# Table of density of states near the Fermi level and defect formation energy for point defects in crystals that contain arsenic

Below are 14 point defects in crystals that contain arsenic with their density of states near the Fermi level and defect formation energy. The values come from calculations with r2SCAN, run in VASP.

| crystal | crystal structure | defect | DOS within 0.4 eV of the Fermi level (states/eV per atom) | defect formation energy (eV) |
|---|---|---|---|---|
| Ti4As3 | I-43d | Ti vacancy, cell of 27 atoms | 0.72 | −0.4 |
| Mo5As4 | I4/m | As vacancy, cell of 26 atoms | 0.53 | 2.3 |
| ScMnAsO | P4/nmm | O vacancy, cell of 31 atoms | 0.47 | 5.6 |
| Y8SbAs3Te4 | R-3m | Sb-on-As antisite, cell of 32 atoms | 0.36 | 1.1 |
| CsCd4As3 | R-3m | Cd vacancy (4-fold site), cell of 31 atoms | 0.33 | 1.3 |
| CuGeAsSe | R3m | Se interstitial, cell of 29 atoms | 0.30 | 2.3 |
| CdPd5As | P4/mmm | Cd interstitial, cell of 29 atoms | 0.28 | 0.9 |
| TaSiAs | P4/nmm | Ta-on-As antisite, cell of 24 atoms | 0.27 | 3.2 |
| Ga2SbAs | P3m1 | Ga-on-As antisite, cell of 36 atoms | 0.18 | 1.6 |
| Ga2AsN | R3m | Ga-on-As antisite, cell of 28 atoms | 0.16 | 1.3 |
| ScAs | rock salt | Cu interstitial, cell of 33 atoms | 0.15 | 0.9 |
| In4As2PN | R3m | P vacancy, cell of 31 atoms | 0.12 | 2.2 |
| AlBSbAs | R3m | Al-on-B antisite, cell of 28 atoms | 0.12 | −2.6 |
| In5As4N | R3m | As vacancy (site 4 of 4), cell of 29 atoms | 0.11 | 2.4 |

Of these crystals, the O vacancy in ScMnAsO has the highest defect formation energy, at 5.6 eV. The Al-on-B antisite in AlBSbAs has the lowest defect formation energy, at −2.6 eV. Sorting these crystals by defect formation energy gives no clear order in density of states near the Fermi level. Of these crystals, 3 contain antimony. Their mean defect formation energy is 0.0 eV, against 2.0 eV for the others.

The defects are neutral. Their energies are for atoms exchanged with the pure elements.